For 13 crystals of three elements, net spin moments per atom were calculated with LDA (VWN) in FLEUR MaX-R8.1 and are tabulated below. All crystal structures had been relaxed with PBE before these calculations. Unlike the other columns, the mean atomic mass follows from the formula alone.

| crystal | structure | net moment per atom (μB) | mean atomic mass (u) |
|---|---|---|---|
| NiPt2Rh | P3m1 | 0.42 | 137.9 |
| FeAuTe2 | P-3m1 | 0.00 | 127.0 |
| LaMnFe | Imma | 1.28 | 83.2 |
| TiCo4W | F-43m | 0.13 | 77.9 |
| CdFeCo2 | Heusler | 1.33 | 71.5 |
| Mn2NiPd | P4/mmm | 0.00 | 68.7 |
| CrWN2 | P3m1 | 0.42 | 66.0 |
| CoNi2Cu3 | Pmmm | 0.44 | 61.2 |
| Mn2ZnCu | P4/mmm | 1.63 | 59.7 |
| MnFe2Co | C2/m | 1.97 | 56.4 |
| TiMnCo2 | Heusler | 1.23 | 55.2 |
| TiAl2Ag | Heusler | 0.00 | 52.4 |
| CoSnO2 | Pmmm | 0.00 | 52.4 |

In this set, the mean atomic mass does not follow the net spin moment per atom in any clear way. For the 5 entries that contain manganese, the mean net spin moment per atom comes to 1.22 μB, compared with 0.34 μB for the rest.